## Calculated Young's modulus, bulk modulus and density for crystals of space group Cm that contain nitrogen

For 13 crystals of space group Cm that contain nitrogen, the Young's modulus, bulk modulus and density given here were computed with SevenNet-0, using SevenNet.

```
crystal,Young's modulus (GPa),bulk modulus (GPa),density (g/cm³)
NbW2CN2,319.49,330.9,12.95
HfTiN2,293.78,286.1,9.83
Hf2Ti3C2N3,336.49,258.8,8.74
Zr2HfNb2N5,240.85,288.8,8.70
AlGaIn6N8,149.27,131.0,6.31
HfSiN2O,148.57,105.4,5.81
Al2Ga9InN12,226.83,176.3,5.64
Al3GaIn2N6,216.80,170.1,5.16
YAlInN3,129.97,130.7,5.11
Al2Ga3InAs4N2,60.11,58.9,5.00
AlGa4P2N3,87.36,75.0,4.48
ZrSiN2O,135.91,99.4,3.72
Al7As2P3N2,91.72,96.1,3.07
```

At 12.95 g/cm³, the density of NbW2CN2 is the highest listed, whereas that of Al7As2P3N2, at 3.07 g/cm³, is the lowest. There is a broad tendency for the density to follow the bulk modulus, so that a higher bulk modulus mostly comes with a higher density. Among the crystals that break the pattern are Al2Ga9InN12 and AlGaIn6N8, where a higher bulk modulus for Al2Ga9InN12 (176.3 GPa against 131.0 GPa) goes with a lower density (5.64 g/cm³ against 6.31 g/cm³). Separating out the 7 crystals that contain aluminium gives a mean density of 4.97 g/cm³ for that group and 8.29 g/cm³ for the remainder.